# Calculated values of mean nearest-neighbour distance and ionisation energy for films with (110) faces

The table lists the mean nearest-neighbour distance and ionisation energy of 10 films with (110) faces, calculated with PBE in VASP.

| crystal | crystal structure | film | mean nearest-neighbour distance (Å) | ionisation energy (eV) |
|---|---|---|---|---|
| MgPb2Te2Se(110) | I4mm | 6.3 Å | 2.85 | 4.6 |
| AlAs(110) | – | 10 Å, As at the surface | 2.46 | 5.3 |
| Li2BrCl(110) | P4/mmm | 16.0 Å | 2.57 | 6.9 |
| SiO2(110) | rutile | 9.0 Å | 1.75 | 7.7 |
| In2SbAs(110) | – | 9 Å, Sb at the surface | 2.69 | 4.5 |
| Mg2Si(110) | antifluorite | 4.5 Å | 2.69 | 3.8 |
| AlSb(110) | zinc blende | 13.1 Å | 2.69 | 4.8 |
| Na3Sb(110) | Fm-3m | 10.7 Å | 3.14 | 3.2 |
| Li2Se(110) | antifluorite | 17.0 Å | 2.57 | 5.3 |
| GaInN2(110) | I-42d | 5.1 Å | 1.95 | 5.2 |

- Crystals with a larger mean nearest-neighbour distance tend to have a lower ionisation energy.
- Compared with GaInN2(110), Li2BrCl(110) has a larger mean nearest-neighbour distance (2.57 Å against 1.95 Å) but a higher ionisation energy (6.9 eV against 5.2 eV), contrary to the trend.
- A further exception involves MgPb2Te2Se(110) and Mg2Si(110): MgPb2Te2Se(110) has the larger mean nearest-neighbour distance (2.85 Å against 2.69 Å for Mg2Si(110)), while its ionisation energy (4.6 eV) is higher than that of Mg2Si(110) (3.8 eV).
- The mean nearest-neighbour distance spans from 1.75 Å for SiO2(110) to 3.14 Å for Na3Sb(110).